Listed below are 18 point defects in crystals that contain carbon with their maximum shift of a host atom, density of states near the Fermi level and defect formation energy, all calculated with PBEsol using VASP 6.6.1.

| crystal | crystal structure | defect | max. shift of a host atom (Å) | DOS within 0.4 eV of the Fermi level (states/eV per atom) | defect formation energy (eV) |
|---|---|---|---|---|---|
| Ta3Nb2C5 | C2/m | Ta-on-Nb antisite, cell of 30 atoms | 0.0 | 0.33 | 0.0 |
| HfTiCN | R3m | C-on-N antisite, cell of 28 atoms | 0.0 | 0.28 | 2.0 |
| HfTa2C3 | I4/mmm | Ta-on-Hf antisite, cell of 30 atoms | 0.0 | 0.29 | 0.7 |
| MgZrInC | P-6m2 | Mg-on-In antisite (next to 6 In and 6 Zr), cell of 32 atoms | 0.0 | 0.35 | 1.0 |
| Zr3HfCN3 | R3m | Zr-on-Hf antisite, cell of 32 atoms | 0.0 | 0.29 | 0.1 |
| TiCrC2 | R-3m | Cr vacancy, cell of 27 atoms | 0.1 | 0.49 | 5.0 |
| ZrTa2C3 | P-3m1 | Zr vacancy, cell of 23 atoms | 0.1 | 0.26 | 6.4 |
| HfC | I4/mmm | C vacancy, +0.5% biaxial strain in the (001) plane, cell of 31 atoms | 0.1 | 0.19 | −0.7 |
| TiTaCN | R3m | N vacancy, cell of 27 atoms | 0.1 | 0.36 | 2.2 |
| Zr3CN2 | I4/mmm | N vacancy, cell of 29 atoms | 0.1 | 0.26 | 3.5 |
| Ta3AlC2 | P6_3/mmc | C-on-Al antisite, cell of 48 atoms | 0.1 | 0.25 | 5.0 |
| TaSiC2 | R3m | Ta-on-Si antisite, cell of 28 atoms | 0.2 | 0.35 | −0.1 |
| Ti3Al3Si2C4 | P3m1 | Si vacancy (site 2 of 2), cell of 47 atoms | 0.2 | 0.27 | 1.0 |
| Si2GeSnC2 | P3m1 | Si-on-Sn antisite, cell of 24 atoms | 0.2 | 0.13 | −1.1 |
| Ta2NbC3 | I4/mmm | O interstitial, cell of 31 atoms | 0.3 | 0.30 | 1.9 |
| ZrNbCN | P4/mmm | C interstitial, cell of 33 atoms | 0.3 | 0.33 | 3.9 |
| NbSiC2 | P3m1 | C-on-Si antisite, cell of 36 atoms | 0.4 | 0.42 | 4.0 |
| CrCS | Pmn2_1 | Cr vacancy, cell of 23 atoms | 0.4 | 0.56 | 2.4 |

The highest defect formation energy in the table belongs to the Zr vacancy in ZrTa2C3, at 6.4 eV, and the lowest to the Si-on-Sn antisite in Si2GeSnC2, at −1.1 eV. In this set, the density of states near the Fermi level does not follow the defect formation energy in any clear way. Crystals that contain hafnium, 4 in number, have a mean defect formation energy of 0.5 eV, while the rest average 2.5 eV. Defect energies are computed for neutral defects. The atoms involved are exchanged with the pure elements.